Computed mean nearest-neighbour distance, surface energy, band gap and work function for a set of films that contain yttrium

For 10 films that contain yttrium we collect here the mean nearest-neighbour distance, surface energy, band gap and work function, obtained from calculations with PBE in Quantum ESPRESSO.

```
crystal        crystal structure    film  mean nearest-neighbour distance (Å)  surface energy (J/m²)  band gap (eV)  work function (eV)
YSc5N6(100)                 C2/m   4.9 Å                               2.2104                  3.034          0.000               3.422
NaYBi(100)                I4/mmm   9.0 Å                               3.1741                  0.724          0.000               3.120
YB12(001)                  Fm-3m   3.7 Å                               1.7405                  3.528          0.000               5.831
YAs(001)               rock salt   5.8 Å                               2.8723                  0.648          0.000               3.866
Y3C2I(11-20)               P-3m1   5.6 Å                               2.5057                  1.344          0.000               2.998
YCoC2(010)                  Amm2   4.5 Å                               1.7606                  2.203          0.000               3.993
YIn2N3(10-10)              P-3m1  11.8 Å                               2.2580                  2.147          0.000               4.820
YO(001)                rock salt   7.2 Å                               2.3839                  0.750          0.000               2.698
YNi(001)                    Pnma   8.2 Å                               2.6142                  1.295          0.000               3.122
YCu(110)               CsCl type   9.8 Å                               2.8562                  1.052          0.000               3.217
```

Crystals with a larger mean nearest-neighbour distance mostly show a lower surface energy, even if a few do not follow this pattern. A counterexample is provided by YNi(001) and YO(001). With a mean nearest-neighbour distance of 2.6142 Å, YNi(001) lies above YO(001) at 2.3839 Å, but its surface energy, at 1.295 J/m², is higher than the 0.750 J/m² found for YO(001).

The surface energy is highest for YB12(001) (3.528 J/m²) and lowest for YAs(001) (0.648 J/m²). It is instructive to look at YB12(001) and YCoC2(010). Their mean nearest-neighbour distance hardly differs (1.7405 Å, 1.7606 Å), but the surface energy of YB12(001) is 3.528 J/m² and that of YCoC2(010) is 2.203 J/m².